### Calculated density, transverse speed of sound and shear modulus for crystals of space group Amm2

For 11 crystals of space group Amm2, the density, transverse speed of sound and shear modulus were computed at the PBEsol level with the unnamed plane-wave code. The values are given in the table.

```
crystal     density (g/cm³)  transverse speed of sound (km/s)  shear modulus (GPa)
GaIn3As2P2            5.126                              2.48                   32
WMoSi2Ge2             9.457                              4.26                  171
VW2CN2               13.195                              4.36                  251
Mo2Si3Ge              7.071                              5.04                  180
Sr2NbBiO6             4.162                              1.59                   11
TiNbAl4               4.383                              4.46                   87
Ta5Nb3N8             12.883                              4.17                  224
Ta2WMoC4             13.317                              3.88                  200
MgHfTiO5              5.596                              3.48                   68
GaIn3As3P             5.332                              2.38                   30
Cu2AgSn               9.531                              1.95                   36
```

- The data showed a general tendency for the transverse speed of sound to be higher where the shear modulus was higher.
- One deviation concerned Ta5Nb3N8 and TiNbAl4. Although Ta5Nb3N8 had the higher shear modulus, with 224 GPa against 87 GPa, its transverse speed of sound (4.17 km/s) was lower than that of TiNbAl4 (4.46 km/s).
- A second deviation was observed for VW2CN2, whose shear modulus of 251 GPa exceeded the 180 GPa of Mo2Si3Ge, and whose transverse speed of sound of 4.36 km/s was nonetheless lower than that of Mo2Si3Ge (5.04 km/s).
- Averaged over the 3 crystals that contain molybdenum, the transverse speed of sound was 4.39 km/s. The remaining crystals averaged 3.11 km/s.
- The highest transverse speed of sound in the table was found for Mo2Si3Ge, at 5.04 km/s, and the lowest for Sr2NbBiO6, at 1.59 km/s.